### Table of ionisation energy, minimum direct gap and electron affinity for films with (010) faces

This section reports the ionisation energy, minimum direct gap and electron affinity of 9 films with (010) faces. The values were calculated with GPAW 26.7.0, using LDA. The geometries were taken from an earlier relaxation with r2SCAN.

| crystal | crystal structure | film | ionisation energy (eV) | minimum direct gap (eV) | electron affinity (eV) |
|---|---|---|---|---|---|
| ZrGeO4(010) | P2_1/c | 4.7 Å | 7.83 | 2.8 | 5.07 |
| InBiS2(010) | P2_1/m | 11.1 Å | 5.25 | 0.4 | 4.93 |
| AgSbSe(010) | Pnma | 4.3 Å | 5.12 | 0.4 | 4.70 |
| Al2Ga2AsP3(010) | Cm | 9.8 Å | 5.60 | 1.2 | 4.69 |
| Li3AlGa2Se3S3(010) | Cm | 16.5 Å | 5.64 | 1.2 | 4.58 |
| Al3Ga2P5(010) | Cm | 3.9 Å | 6.07 | 2.2 | 3.99 |
| LiGaO2(010) | Pna2_1 | 9.6 Å | 6.79 | 2.8 | 3.98 |
| Si3Ge(010) | Pmc2_1 | 20.1 Å, H-capped | 4.42 | 0.5 | 3.95 |
| Pb4Te2SeS(010) | C2/m | 4.4 Å | 4.85 | 1.5 | 3.49 |

The ionisation energies roughly follow the minimum direct gaps, with the higher ionisation energies found mostly among the crystals of larger minimum direct gap. Compare Pb4Te2SeS(010) and InBiS2(010): the minimum direct gap is larger for Pb4Te2SeS(010) (1.5 eV against 0.4 eV), whereas the ionisation energy of Pb4Te2SeS(010) is lower (4.85 eV against 5.25 eV). This does not follow the tendency.